### Table of distance to the site's neighbours and change in volume per atom for point defects in crystals that contain nickel

Below are the distance to the site's neighbours and change in volume per atom of 10 point defects in crystals that contain nickel. All values were calculated with MACE-MPA-0, using MACE 0.3.16.

```
crystal,crystal structure,defect,mean distance to neighbours (Å),change in volume (%)
Ni4CuAuSn2,R-3m,25% Co,2.83,0.0
Al3NiRu2,Cmmm,"25% Au, +0.75% biaxial strain in the (001) plane",2.78,1.4
Ni3PtSi2Ge2,Pm,16.7% Cu,2.68,1.5
NiCu3Pt,R3m,8.33% Mn,2.65,0.9
NiPd2Pt5Si8,Pm,12.5% Ga,2.63,1.0
FeNiPdPt,Pmmm,25% Co,2.62,-2.1
AlNi,CsCl type,3.12% Ga,2.51,0.1
VNiSi,half-Heusler,"Ta-doped, cell of 24 atoms",2.41,1.4
CoNiB2,Amm2,16.7% Au,2.30,4.7
ThNi2B2C,I4/mmm,"Fe-doped, cell of 30 atoms",2.08,-0.1
```

Highest value of distance to the site's neighbours: Ni4CuAuSn2 with 25% Co, 2.83 Å. Lowest value: Fe-doped ThNi2B2C, 2.08 Å. No clear connection between the distance to the site's neighbours and the change in volume per atom can be seen here.